# Films with (100) faces compared by ionisation energy and surface energy

The ionisation energy and surface energy shown here were calculated for 13 films with (100) faces with GPAW at the PBE level.

| crystal | crystal structure | film | ionisation energy (eV) | surface energy (J/m²) |
|---|---|---|---|---|
| Sr4Bi2O(100) | I4/mmm | 10.1 Å | 2.77 | 0.65 |
| YSc4N5(100) | C2/m | 9.4 Å | 3.77 | 2.79 |
| LiBeP(100) | P4/nmm | 3.6 Å | 4.11 | 0.64 |
| As2Te3(100) | C2/m | 13.9 Å | 4.81 | 0.04 |
| In2AsN(100) | Pmn2_1 | 3.9 Å | 5.09 | 0.28 |
| MgZnO2(100) | C2/m | 12.9 Å | 5.22 | 0.74 |
| Li3PSe4(100) | I-42m | 11.9 Å | 5.33 | 0.33 |
| Hg5Te3Se2(100) | C2 | 20.5 Å | 5.38 | 0.23 |
| Zn4CdTe4S(100) | Imm2 | 6.5 Å | 5.40 | 0.35 |
| Al5P4N(100) | Imm2 | 7.5 Å | 5.65 | 0.78 |
| HfTiO4(100) | I-4m2 | 5.9 Å | 6.62 | 0.74 |
| RbAlF4(100) | P4/mbm | 10.4 Å | 7.38 | 0.35 |
| SiO2(100) | P4_32_12 | 5.1 Å | 8.53 | 0.62 |

YSc4N5(100) has the highest surface energy in the table (2.79 J/m²), and As2Te3(100) has the lowest surface energy (0.04 J/m²). The table shows no clear relation between surface energy and ionisation energy. A mean surface energy of 1.28 J/m² holds for the 3 crystals that contain nitrogen. The rest average 0.47 J/m².